**Calculated density and volume per atom of crystals that contain rhodium**

For 10 crystals that contain rhodium, the density and volume per atom listed here come from calculations with PBE, carried out in VASP. The mean atomic mass listed in the table is not a result of the calculations. It follows directly from the chemical formula. With PBE, volumes are usually a bit larger than in measurements, so the resulting densities are slightly low.

| crystal | structure | mean atomic mass (u) | density (g/cm³) | volume per atom (Å³) |
|---|---|---|---|---|
| RhH6 | F-43m | 15.6 | 3.8 | 6.8 |
| RhC3 | I4/mmm | 34.7 | 6.7 | 8.6 |
| RhB3 | P6/mmm | 33.8 | 6.4 | 8.8 |
| RhO | CsCl type | 59.5 | 9.4 | 10.5 |
| Rh8H | Fm-3m | 91.6 | 11.9 | 12.8 |
| Cu2Rh | P6/mmm | 76.7 | 9.9 | 12.9 |
| Cu5Rh8RuOs2 | P1 | 101.4 | 12.5 | 13.5 |
| PrRh3H | P4mm | 90.1 | 10.3 | 14.5 |
| PrRh3H | P6/mmm | 90.1 | 9.8 | 15.3 |
| RhTe | NiAs type | 115.3 | 9.4 | 20.3 |

Of all the crystals listed, RhTe has the largest volume per atom, namely 20.3 Å³, and RhH6 the smallest, namely 6.8 Å³. In most cases, the crystals with the higher mean atomic mass are also the ones with the larger volume per atom. Cu5Rh8RuOs2 and PrRh3H (P6/mmm) go against the tendency: Cu5Rh8RuOs2 has the higher mean atomic mass of the two (101.4 u against 90.1 u), while its volume per atom is smaller (13.5 Å³ against 15.3 Å³).